**Formation energy, density and volume per atom of crystals that contain bismuth**

For 8 crystals that contain bismuth, the formation energy, density and volume per atom listed here come from calculations with PBE+D3(BJ), carried out in CP2K. One column stands apart: the mean atomic mass is read off the formula, not obtained from the calculations.

```
crystal            formation energy (eV/atom)  mean atomic mass (u)  density (g/cm³)  volume per atom (Å³)
CuAg5Bi2 (Pm)                            0.10                 127.6           10.881                  19.5
Al2BiAs (P3m1)                          -0.06                  84.5            5.130                  27.3
Bi3Te2Se (P-3m1)                        -0.24                 160.2            8.184                  32.5
Bi4Te3S3 (P2/m)                         -0.33                 131.5            7.325                  29.8
Ba3Sr2Bi3 (P-4m2)                       -0.67                 151.8            6.095                  41.3
AuBiCl4 (Cmmm)                          -0.67                  91.3            5.280                  28.7
Sr4BiSb (Cmmm)                          -0.83                 113.5            5.028                  37.5
Ca4BiI5 (I4/mmm)                        -1.63                 100.4            4.043                  41.2
```

As a rule, crystals with a larger volume per atom here have a lower formation energy, though the pattern is not without exceptions. The trend does not always hold. Bi3Te2Se has a larger volume per atom than AuBiCl4 (32.5 Å³ against 28.7 Å³), yet its formation energy is higher: -0.24 eV/atom compared with -0.67 eV/atom. The volume per atom spans a range from 19.5 Å³ for CuAg5Bi2 up to 41.3 Å³ for Ba3Sr2Bi3. A near tie in volume per atom (41.3 Å³ for Ba3Sr2Bi3, 41.2 Å³ for Ca4BiI5) does not carry over to the formation energy, which is -0.67 eV/atom for Ba3Sr2Bi3 and -1.63 eV/atom for Ca4BiI5.